This table lists the maximum gap near the Fermi level and maximum atomic spin moment of 9 lead-doped crystals. All values were calculated with LDA in GPAW. The crystal structures were relaxed beforehand with a different method, PBEsol.

| crystal | crystal structure | defect | max. gap near the Fermi level (eV) | max. spin moment of an atom (μB) |
|---|---|---|---|---|
| ScAlGa2N4 | Pm | Pb-doped, cell of 32 atoms | 1.628 | 0.122 |
| GaN | wurtzite | Pb-doped, cell of 36 atoms | 1.214 | 0.122 |
| LiCl | rock salt | Pb-doped, cell of 32 atoms | 4.098 | 0.194 |
| AlGa2InO6 | R3 | Pb-doped, cell of 40 atoms | 1.399 | 0.204 |
| Li7NbO6 | R3 | Pb-doped, cell of 28 atoms | 2.429 | 0.525 |
| AlGaO3 | R32 | Pb-doped, cell of 40 atoms | 1.967 | 0.224 |
| Al2GaN3 | Cm | Pb-doped, cell of 36 atoms | 1.823 | 0.138 |
| AlPO4 | I-4 | Pb-doped, −1% biaxial strain in the (001) plane, cell of 48 atoms | 3.909 | 0.195 |
| NaCoCl3 | Cmcm | Pb-doped, cell of 30 atoms | 0.457 | 2.310 |

The 5 crystals that contain gallium have a mean maximum atomic spin moment of 0.162 μB. For the others the mean is 0.806 μB. Knowing the maximum atomic spin moment of a crystal in this table does not tell you much about its maximum gap near the Fermi level.